For 9 point defects in crystals that contain zinc, the defect formation energy and maximum shift of a host atom were calculated with r2SCAN in the unnamed code. The results are given in the following table.

| crystal | crystal structure | defect | defect formation energy (eV) | max. shift of a host atom (Å) |
|---|---|---|---|---|
| Mg3Zn5O8 | Cm | Mg-on-Zn antisite (site 2 of 4), cell of 32 atoms | -2.5 | 0.02 |
| ZnCuO2 | P3m1 | Zn-on-Cu antisite (site 3 of 3), cell of 48 atoms | -2.0 | 0.05 |
| Zn3Hg2Se5 | Imm2 | Zn-on-Hg antisite, cell of 30 atoms | -1.1 | 0.20 |
| ZnAlInSe4 | I-4 | Al-on-In antisite, cell of 35 atoms | -0.8 | 0.18 |
| ZnAl3C3 | R3m | N interstitial, cell of 29 atoms | -0.7 | 0.45 |
| Zn2Cd3TeSe4 | Imm2 | Te-on-Cd antisite (next to 2 Se and 2 Te), cell of 30 atoms | 2.7 | 0.37 |
| ZnCd5Se3S3 | P3m1 | S vacancy (site 1 of 3), cell of 47 atoms | 3.0 | 0.81 |
| MgZn4O5 | R3m | O vacancy (site 4 of 5), cell of 29 atoms | 4.1 | 0.27 |
| MgZn5S6 | Cm | S vacancy (site 1 of 6), cell of 35 atoms | 4.2 | 0.56 |

The data indicate that maximum shift of a host atom and defect formation energy tend to increase together. A larger maximum shift of a host atom is mostly accompanied by a higher defect formation energy. This does not hold for the N interstitial in ZnAl3C3 and the O vacancy in MgZn4O5. The maximum shift of a host atom is 0.45 Å for the N interstitial in ZnAl3C3 and 0.27 Å for the O vacancy in MgZn4O5, whereas the defect formation energy is -0.7 eV for the N interstitial in ZnAl3C3 and 4.1 eV for the O vacancy in MgZn4O5, so that the defect formation energy of the N interstitial in ZnAl3C3 is lower.

The defects are treated as neutral, and the energies are referenced to the pure elements as the source and sink of atoms.